### Density, mean nearest-neighbour distance and minimum direct gap of crystals of three elements

Listed here are 11 crystals of three elements together with their density, mean nearest-neighbour distance and minimum direct gap, each value having been calculated at the PBE+U level in SIESTA.

| crystal | structure | density (g/cm³) | mean nearest-neighbour distance (Å) | minimum direct gap (eV) |
|---|---|---|---|---|
| SnSiO4 | F-43m | 2.5 | 1.6866 | 2.26 |
| ZrNF | half-Heusler | 5.8 | 2.2597 | 3.67 |
| CdSeO4 | Cmcm | 4.8 | 1.8204 | 1.63 |
| CaTiO3 | Amm2 | 3.8 | 2.0246 | 2.91 |
| Rb3YF6 | I4/mmm | 3.2 | 2.3348 | 5.03 |
| ZrSiO4 | Cmmm | 4.8 | 1.8735 | 1.31 |
| SiCO4 | I-4 | 2.8 | 1.4443 | 7.52 |
| TaSbO5 | C2/m | 6.3 | 1.9526 | 1.26 |
| SiCO4 | F-43m | 2.1 | 1.4191 | 5.78 |
| TiSiO4 | Cmmm | 4.1 | 1.8465 | 1.40 |
| NaAuO2 | C2/m | 7.4 | 2.1427 | 1.30 |

The extremes of the minimum direct gap in this set are SiCO4 (I-4), at 7.52 eV, and TaSbO5, at 1.26 eV, the former being the largest and the latter the smallest. A higher density is usually accompanied by a smaller minimum direct gap in this table. Not every pair follows the trend. ZrNF, whose density is higher than that of TiSiO4 (5.8 g/cm³ versus 4.1 g/cm³), has a minimum direct gap of 3.67 eV, which is larger than the 1.40 eV found for TiSiO4. The same irregularity appears in the comparison of Rb3YF6 with SnSiO4, where Rb3YF6 combines the higher density (3.2 g/cm³, against 2.5 g/cm³) with a minimum direct gap that is larger (5.03 eV, against 2.26 eV).